# Fermi velocity and density of states near the Fermi level of crystals of two elements from calculation

I ran PBEsol+SOC calculations in FLEUR MaX-R8.1 for 9 crystals of two elements, and the table gives the Fermi velocity and density of states near the Fermi level that came out of them. The crystal structures used here had already been relaxed with r2SCAN. The column for mean atomic mass needs no calculation. It follows from the formula of each crystal.

| crystal | structure | mean atomic mass (u) | mean Fermi velocity (×10⁵ m/s) | DOS within 0.2 eV of the Fermi level (states/eV per atom) |
|---|---|---|---|---|
| LuTe | WC type | 151.28 | 3.744 | 1.00 |
| TiAg3 | P4/mmm | 92.87 | 3.767 | 0.83 |
| YAg | CsCl type | 98.39 | 5.362 | 0.65 |
| InAs | rock salt | 94.87 | 8.169 | 0.57 |
| LaMg3 | Fm-3m | 52.96 | 5.212 | 0.54 |
| HgO | CsCl type | 108.29 | 1.818 | 0.53 |
| YSe | rock salt | 83.94 | 8.334 | 0.51 |
| AlCu | R-3m | 45.26 | 8.700 | 0.35 |
| Ag3Au | I4/mmm | 130.15 | 12.357 | 0.28 |

Crystals with a higher density of states near the Fermi level mostly have a lower Fermi velocity. Compare YAg with HgO. Although YAg has the higher density of states near the Fermi level, 0.65 states/eV per atom against 0.53 states/eV per atom, its Fermi velocity of 5.362 ×10⁵ m/s is higher than that of HgO, 1.818 ×10⁵ m/s. Of all the crystals here, Ag3Au has the highest Fermi velocity (12.357 ×10⁵ m/s), while HgO has the lowest (1.818 ×10⁵ m/s).